The table lists the defect formation energy, maximum shift of a host atom and outward shift of the neighbours of 11 phosphorus vacancies in crystals that contain nitrogen. All values were calculated with PBEsol in VASP 6.6.1.

| crystal | crystal structure | defect | defect formation energy (eV) | max. shift of a host atom (Å) | mean outward shift of neighbours (Å) |
|---|---|---|---|---|---|
| In3AsPN | P3m1 | P vacancy, cell of 23 atoms | 1.61 | 0.89 | -0.270 |
| B5P4N | Cm | P vacancy (site 1 of 4), cell of 29 atoms | 4.53 | 0.64 | 0.177 |
| Al3SbPN | Cm | P vacancy, cell of 35 atoms | 2.55 | 0.59 | -0.302 |
| Al2Ga4P3N3 | P3m1 | P vacancy (site 2 of 3), cell of 35 atoms | 1.32 | 0.54 | -0.429 |
| In3SbPN | P3m1 | P vacancy, cell of 23 atoms | 1.35 | 0.44 | -0.379 |
| B2PN | R3m | P vacancy, cell of 51 atoms | 2.02 | 0.43 | -0.247 |
| AlGaPN | Pmm2 | P vacancy, cell of 31 atoms | 1.28 | 0.43 | -0.233 |
| Ga2PN | R3m | P vacancy, cell of 27 atoms | 0.94 | 0.39 | -0.218 |
| Al2Ga3InP3N3 | P31m | P vacancy (next to 1 Al and 3 Ga), cell of 35 atoms | 1.27 | 0.38 | -0.105 |
| AlIn3PN3 | P3m1 | P vacancy, cell of 31 atoms | -0.40 | 0.29 | -0.186 |
| Hf2Nb2PC2N | I4/mmm | P vacancy, cell of 31 atoms | -0.43 | 0.10 | -0.089 |

In most cases, a larger maximum shift of a host atom goes with a higher defect formation energy. The P vacancy in Al2Ga4P3N3 and the P vacancy in B2PN go against this tendency. The maximum shift of a host atom of the P vacancy in Al2Ga4P3N3 is larger, 0.54 Å against 0.43 Å. Yet its defect formation energy is lower, 1.32 eV against 2.02 eV.

The pure elements serve as the source and sink of atoms. The defects themselves are neutral.